Computed Fermi velocity, elastic constant C12 and elastic constant C11 of selected crystals that contain aluminium

Listed below are the Fermi velocity, elastic constant C12 and elastic constant C11 of 13 crystals that contain aluminium. All values were calculated at the PBEsol level, with VASP used throughout.

| crystal | mean Fermi velocity (×10⁵ m/s) | C12 (GPa) | C11 (GPa) |
|---|---|---|---|
| BaAlSn (P-6m2) | 4.853 | 31.28 | 95.8 |
| Mg3Al (Cu3Au type) | 10.079 | 33.19 | 73.5 |
| YAl (CsCl type) | 5.431 | 57.53 | 88.3 |
| AlP (rock salt) | 6.641 | 59.98 | 206.7 |
| Al3Ag (P4/mmm) | 11.103 | 66.84 | 154.8 |
| Li2AlPt (F-43m) | 8.659 | 78.41 | 118.5 |
| TiAlAg (I4mm) | 3.769 | 78.98 | 195.4 |
| ZnAlCo (half-Heusler) | 5.614 | 93.93 | 174.0 |
| AlCuIr2 (P4/mmm) | 3.058 | 122.24 | 438.9 |
| AlCu3 (Cu3Au type) | 10.608 | 135.82 | 178.5 |
| AlCu2Ag (F-43m) | 12.503 | 137.89 | 137.6 |
| Al2CoCu (Heusler) | 5.631 | 139.76 | 202.8 |
| AlAgPtRu (F-43m) | 3.351 | 189.76 | 241.2 |

- The elastic constant C11 ranges from 73.5 GPa for Mg3Al to 438.9 GPa for AlCuIr2.
- Crystals with a higher elastic constant C12 tend to have a higher elastic constant C11 as well.
- AlCu2Ag goes against this: its elastic constant C12 is higher than that of AlP (137.89 GPa against 59.98 GPa), yet its elastic constant C11 is lower (137.6 GPa against 206.7 GPa).
- Averaged over the 4 crystals that contain copper, the elastic constant C11 is 239.4 GPa. For the remaining crystals, the average is 149.8 GPa.